A table of ionisation energy and electron affinity for films that contain lithium

This table lists the ionisation energy and electron affinity of 15 films that contain lithium. The values were calculated with PBE in SIESTA 5.4.2. These calculations start from structures that had already been relaxed with PBEsol.

| crystal | crystal structure | film | ionisation energy (eV) | electron affinity (eV) |
|---|---|---|---|---|
| Li2NbBiO6(11-20) | R-3 | 10.4 Å | 7.0 | 6.123 |
| Sr2LiReO6(100) | I4/m | 11.0 Å | 5.3 | 4.675 |
| LiAsSe2(010) | Cc | 8.1 Å | 5.2 | 4.481 |
| LiNbS2(10-10) | P6_3/mmc | 11.5 Å | 4.5 | 4.471 |
| Li3Cu2Br5(001) | – | 14 Å, Cu at the surface | 4.8 | 3.594 |
| LiGaSeS(100) | Pmn2_1 | 7.8 Å | 5.8 | 3.485 |
| Na2LiNi3O6(001) | P-1 | 6.2 Å | 3.2 | 3.109 |
| KLiNb2Se4(11-20) | P-3m1 | 7.0 Å | 3.1 | 3.077 |
| LiNbO2(11-20) | P6_3/mmc | 7.2 Å | 2.8 | 2.296 |
| LiBeAs(100) | P4/nmm | 3.7 Å | 4.0 | 2.162 |
| Na2Li2TeSe(11-20) | R3m | 7.1 Å | 4.4 | 2.057 |
| LiBr(001) | – | 14 Å, Li at the surface | 6.5 | 1.190 |
| Li2HfF6(10-10) | P-31m | 12.9 Å | 8.6 | 1.000 |
| RbLiS(100) | P4/nmm | 8.7 Å | 3.4 | 0.974 |
| Na2Li3Br5(001) | – | 14 Å, Na at the surface | 6.0 | 0.779 |

Li2HfF6(10-10) has an ionisation energy of 8.6 eV. This is the highest ionisation energy in the table. LiNbO2(11-20) has the lowest ionisation energy, at 2.8 eV. In this table, the ionisation energy and the electron affinity are not clearly related.